**Calculated ionisation energy, electron affinity and band gap of films with (110) faces**

The table below gathers 8 films with (110) faces and gives their ionisation energy, electron affinity and band gap, all calculated with PBE+D3(BJ) in GPAW 26.7.0. These calculations started from structures already relaxed with LDA.

| crystal | crystal structure | film | ionisation energy (eV) | electron affinity (eV) | band gap (eV) |
|---|---|---|---|---|---|
| GaSb(110) | zinc blende | 10.7 Å | 4.5 | 3.98 | 0.5 |
| ZnSnP2(110) | I-42d | 7.9 Å | 5.1 | 4.47 | 0.7 |
| Mg3Cd2O5(110) | – | 8 Å, Cd at the surface | 5.3 | 4.34 | 0.9 |
| SiS2(110) | I-42d | 5.7 Å | 6.6 | 4.49 | 2.1 |
| MgO(110) | – | 8 Å, Mg at the surface | 5.4 | 2.60 | 2.8 |
| Si2N2O(110) | Cmc2_1 | 9.3 Å | 6.4 | 2.74 | 3.7 |
| BeSe(110) | zinc blende | 7.2 Å | 5.9 | 1.58 | 4.4 |
| SiO2(110) | C222_1 | 4.3 Å | 8.3 | 2.72 | 5.6 |

Broadly speaking, a higher ionisation energy goes hand in hand with a larger band gap in this table. Not every crystal follows suit. Although SiS2(110) exceeds BeSe(110) in ionisation energy, with 6.6 eV against 5.9 eV, its band gap of 2.1 eV is smaller than that of BeSe(110), which is 4.4 eV.